For 7 crystals of space group R3m that contain phosphorus I computed density and lattice parameter a at the vdW-DF-cx level in SIESTA. The table gives the values. Unlike the other values, the mean atomic mass follows from the formula alone.

| crystal | density (g/cm³) | mean atomic mass (u) | a (Å) |
|---|---|---|---|
| B4SbAs2P | 4.918 | 43.2 | 3.45 |
| InBP2 | 4.222 | 46.9 | 3.67 |
| AlInPCl | 3.707 | 52.1 | 3.67 |
| AlAuPCl | 6.203 | 72.6 | 3.69 |
| Al4SbAs2P | 3.499 | 51.3 | 4.10 |
| Ga4SbAs2P | 4.953 | 72.7 | 4.10 |
| In4SbAs2P | 5.288 | 95.2 | 4.39 |

Of all the crystals, In4SbAs2P has the largest lattice parameter a, at 4.39 Å, and B4SbAs2P has the smallest, at 3.45 Å. On the whole, a higher mean atomic mass goes with a larger lattice parameter a in this table. This does not hold for AlAuPCl and Al4SbAs2P. Although AlAuPCl has the higher mean atomic mass (72.6 u against 51.3 u), its lattice parameter a of 3.69 Å is smaller than that of Al4SbAs2P, 4.10 Å. The mean lattice parameter a is 4.01 Å for the 4 crystals that contain antimony and 3.68 Å for those that do not.